### Calculated density and band gap of crystals of three elements

For 20 crystals of three elements, density and band gap were computed with GPAW 26.7.0 at the rSCAN level and are collected below.

| crystal | structure | density (g/cm³) | band gap (eV) |
|---|---|---|---|
| ScRuGe | P-62m | 7.52 | 0.0 |
| Ti3NiSi4 | Pmc2_1 | 4.61 | 0.0 |
| AlAuN2 | R3m | 8.38 | 0.0 |
| Si2GeC | P-4m2 | 3.87 | 0.0 |
| HfInCu2 | Heusler | 10.90 | 0.0 |
| GeSnTe2 | P4/mmm | 6.29 | 0.0 |
| Hf2TiC3 | I4/mmm | 10.35 | 0.0 |
| AlCuRu | half-Heusler | 7.14 | 0.0 |
| LiIn2Rh | Heusler | 8.31 | 0.0 |
| NbIrRu2 | Heusler | 13.54 | 0.0 |
| ZnCdO2 | P3m1 | 6.29 | 0.4 |
| CdHgS2 | P-4m2 | 6.08 | 0.7 |
| AlIn2As3 | I-4m2 | 5.05 | 0.8 |
| GaCuS2 | I-42d | 4.37 | 1.2 |
| AlGa3P4 | P3m1 | 3.64 | 1.8 |
| Al2GaP3 | I-4m2 | 2.92 | 1.9 |
| AlGa3P4 | P-43m | 3.64 | 1.9 |
| Be2SeS | P-4m2 | 3.40 | 3.0 |
| Na4BrCl3 | Pm-3m | 2.51 | 5.6 |
| LuYF6 | Fm-3m | 3.93 | 7.0 |

Crystals with a higher density tend to have a smaller band gap. Compared with Si2GeC, ZnCdO2 has a higher density (6.29 g/cm³ versus 3.87 g/cm³) and yet a larger band gap (0.4 eV versus 0.0 eV). Among all entries, NbIrRu2 has the highest density at 13.54 g/cm³, while Na4BrCl3 has the lowest at 2.51 g/cm³. Among the 3 crystals that contain ruthenium, the mean density is 9.40 g/cm³. For all others it is 5.56 g/cm³.